# Table of volume per atom, density and effective electron mass for crystals that contain tantalum

The table lists volume per atom, density and effective electron mass for 7 crystals that contain tantalum. All values were calculated at the PBE level with VASP.

| crystal | structure | volume per atom (Å³) | density (g/cm³) | electron mass (mₑ) |
|---|---|---|---|---|
| SrLi2TaNbO7 | P4/mmm | 12.14 | 5.556 | 0.4 |
| KLiTa2O6 | Cmmm | 12.71 | 6.583 | 0.4 |
| KLiTa2O6 | Amm2 | 12.87 | 6.504 | 0.5 |
| La2LuTaO7 | Cmmm | 14.72 | 7.650 | 0.6 |
| YTaO4 | C2/m | 15.54 | 5.947 | 1.1 |
| YTaPb2O6 | Amm2 | 16.15 | 8.021 | 0.5 |
| TaCu3SeS3 | R3m | 21.95 | 5.171 | 1.2 |

The volume per atom tends to follow the effective electron mass. Higher values of one mostly come with higher values of the other. The tendency does not hold for La2LuTaO7 compared with YTaPb2O6. La2LuTaO7 has the larger effective electron mass, 0.6 mₑ against 0.5 mₑ. Its volume per atom of 14.72 Å³ is still smaller than the 16.15 Å³ of YTaPb2O6. Among the entries, 3 contain lithium. Their volume per atom averages 12.57 Å³, while the other crystals average 17.09 Å³.